For 9 crystals of space group P3m1 that contain carbon, the elastic constant C12, Debye temperature and mean nearest-neighbour distance were calculated with PET-MAD-S 1.6, using UPET 0.3.1, and are collected in the table.

| crystal | C12 (GPa) | elastic Debye temperature (K) | mean nearest-neighbour distance (Å) |
|---|---|---|---|
| TaWC | 185.1 | 402 | 2.14 |
| HfTa2CN2 | 139.5 | 432 | 2.21 |
| ZrTa2SiC4 | 117.0 | 453 | 2.01 |
| Hf2TaSi3C6 | 98.7 | 488 | 1.97 |
| Ru2Mo2P3C | 153.4 | 528 | 2.33 |
| Nb2WCN2 | 164.4 | 650 | 2.20 |
| NbSi2C3 | 86.7 | 739 | 1.93 |
| TaV2CN2 | 125.6 | 759 | 2.11 |
| Ti2VCN2 | 154.2 | 829 | 2.09 |

Of the listed crystals, Ru2Mo2P3C has the largest mean nearest-neighbour distance, at 2.33 Å, and NbSi2C3 the smallest, at 1.93 Å. In general, the elastic constant C12 is higher where the mean nearest-neighbour distance is larger. An exception is seen for Ru2Mo2P3C and TaWC: Ru2Mo2P3C has the larger mean nearest-neighbour distance of the two (2.33 Å against 2.14 Å), yet its elastic constant C12 is lower (153.4 GPa against 185.1 GPa).